For 8 crystals of space group P-6m2, the following table gives the density and volume per atom. These values come from calculations with r2SCAN, carried out in VASP 6.6.1. The column for mean atomic mass stands apart from the rest, because it is determined by the formula rather than obtained from the calculations.

| crystal | density (g/cm³) | mean atomic mass (u) | volume per atom (Å³) |
|---|---|---|---|
| W2Mo5N7 | 11.03 | 67.53 | 10.2 |
| Ta2WMoN4 | 13.78 | 87.21 | 10.5 |
| ZrRuN2 | 8.26 | 55.08 | 11.1 |
| MgGa2C2 | 4.62 | 37.55 | 13.5 |
| MgRh6P4 | 8.42 | 69.61 | 13.7 |
| OsRe7 | 21.22 | 186.71 | 14.6 |
| Mg6AlSn | 2.84 | 36.44 | 21.3 |
| KIn6Au4 | 9.82 | 137.81 | 23.3 |

The volume per atom ranges from 10.2 Å³ for W2Mo5N7 up to 23.3 Å³ for KIn6Au4, so these two crystals mark the smallest and the largest volume per atom in the table. For this set of crystals, the volume per atom and the density vary largely independently of one another. The relation used throughout is simple: density is the mean atomic mass divided by the volume per atom. Expressing the mass in u and the volume in Å³, we multiply by 1.6605 to arrive at g/cm³. The 3 crystals that contain nitrogen have a mean volume per atom of 10.6 Å³, compared with 17.3 Å³ for the remaining ones.